Table of Poisson's ratio and formation energy for crystals that contain germanium

The table below lists Poisson's ratio and formation energy for 6 crystals that contain germanium, calculated with WC in GPAW 26.7.0. Unlike the other columns, mean atomic mass follows from the formula alone.

```
crystal,structure,Poisson's ratio,formation energy (eV/atom),mean atomic mass (u)
Mg2Ge,antifluorite,0.18,-0.2931,40.41
SiGe,zinc blende,0.22,0.0259,50.36
SrGe2PbO6,Fm-3m,0.23,-1.8556,53.61
BaGe2PbO6,Fm-3m,0.22,-1.7976,58.58
Si2GeSn,P-4m2,0.24,0.1134,61.88
HfNiGe,half-Heusler,0.26,-0.7964,103.27
```

Mean atomic mass and Poisson's ratio tend to rise together: where mean atomic mass is higher, Poisson's ratio is usually higher. The tendency does not hold for BaGe2PbO6 and SrGe2PbO6. With mean atomic mass values of 58.58 u and 53.61 u, the Poisson's ratio of BaGe2PbO6 is lower: 0.22 against 0.23. Values of Poisson's ratio range from 0.18 for Mg2Ge to 0.26 for HfNiGe.